## Crystals that contain lithium compared by formation energy, volume per atom and effective electron mass

Using MS2 in VASP, we computed the formation energy, volume per atom and effective electron mass of 7 crystals that contain lithium. The table summarizes what came out.

```
crystal,structure,formation energy (eV/atom),volume per atom (Å³),electron mass (mₑ)
Li2TaNbO6,P4/m,-2.66,11.28,0.5
KLiNb2O6,R3,-2.66,12.69,1.0
KLiNb2O6,R32,-2.63,11.96,0.5
LiTa2AgO6,R3,-2.42,11.50,1.2
Li2TaSbO6,P4/m,-2.22,11.19,0.4
Li2TaAsO6,P4/m,-2.09,10.20,0.3
LiNbS3,R3c,-0.94,19.30,0.6
```

The largest volume per atom in the table belongs to LiNbS3, and the smallest volume per atom belongs to Li2TaAsO6. Sorting by effective electron mass and by volume per atom gives broadly similar orders, since crystals with a larger effective electron mass tend to have a larger volume per atom. When LiTa2AgO6 and LiNbS3 are compared, the tendency is reversed: LiTa2AgO6 has the larger effective electron mass, 1.2 mₑ against 0.6 mₑ, yet its volume per atom is smaller, 11.50 Å³ against 19.30 Å³. For the 4 crystals that contain tantalum, the mean volume per atom comes to 11.04 Å³. For all others it comes to 14.65 Å³.